# Lattice parameter a and minimum optical phonon frequency computed for a set of crystals with the Heusler structure

This table holds the lattice parameter a and minimum optical phonon frequency for 13 crystals with the Heusler structure. None of it is measured: the numbers were computed with MACE-MPA-0, using MACE.

```
crystal	a (Å)	min. optical phonon at Γ (cm⁻¹)
TiAlMo2	6.2620	-75.3
MnAlNi2	5.7973	180.8
AlNi2W	5.9055	109.3
AlCu2Ru	5.9257	169.1
InNi2Sb	6.4014	-36.5
Ni2PdSn	6.0884	130.7
LiIn2Sn	7.4266	76.2
AlRuMo2	6.2291	-48.7
LiGa2Ir	6.0683	115.3
AlCo2Mo	5.8475	141.1
TaRuGe2	6.2912	47.3
CdCo2Hg	6.3003	105.8
Al2NiCu	5.8406	129.8
```

The minimum optical phonon frequency ranges from -75.3 cm⁻¹ for TiAlMo2 up to 180.8 cm⁻¹ for MnAlNi2. The minimum optical phonon frequency and the lattice parameter a mostly move in opposite directions here, with a few crystals out of step. An exception to watch for is LiIn2Sn. Its minimum optical phonon frequency of 76.2 cm⁻¹ is above the -75.3 cm⁻¹ of TiAlMo2, and still its lattice parameter a (7.4266 Å) is larger than that of TiAlMo2 (6.2620 Å). The mean minimum optical phonon frequency is 5.7 cm⁻¹ among the 3 crystals that contain molybdenum and 102.8 cm⁻¹ among the rest.

For those new to these tables: negative frequencies are how imaginary modes are written here. Any such mode tells us the structure is not stable as built.